### Calculated work function, density of states near the Fermi level and surface energy of films with (111) faces

Each row of the table is one of 6 films with (111) faces, with its work function, density of states near the Fermi level and surface energy as obtained from PBE calculations in GPAW.

| crystal | crystal structure | film | work function (eV) | DOS within 0.2 eV of the Fermi level (states/eV per atom) | surface energy (J/m²) |
|---|---|---|---|---|---|
| Al(111) | fcc | 14.0 Å | 4.0 | 0.468 | 0.8 |
| Co3Ag(111) | Cu3Au type | 8.5 Å | 4.9 | 0.963 | 1.4 |
| LiAl3(111) | Cu3Au type | 20.9 Å | 3.9 | 0.394 | 0.8 |
| Co(111) | fcc | 10.2 Å | 5.0 | 1.124 | 2.1 |
| Ru(111) | fcc | 6.6 Å | 5.0 | 1.002 | 2.2 |
| PtSn2(111) | fluorite | 3.8 Å | 4.1 | 0.778 | 0.6 |

Across most of the table, the crystals with a larger work function are also the ones with a higher surface energy. This does not hold for PtSn2(111) and LiAl3(111). Although PtSn2(111) has the larger work function of the two (4.1 eV against 3.9 eV), its surface energy is lower, at 0.6 J/m² against 0.8 J/m².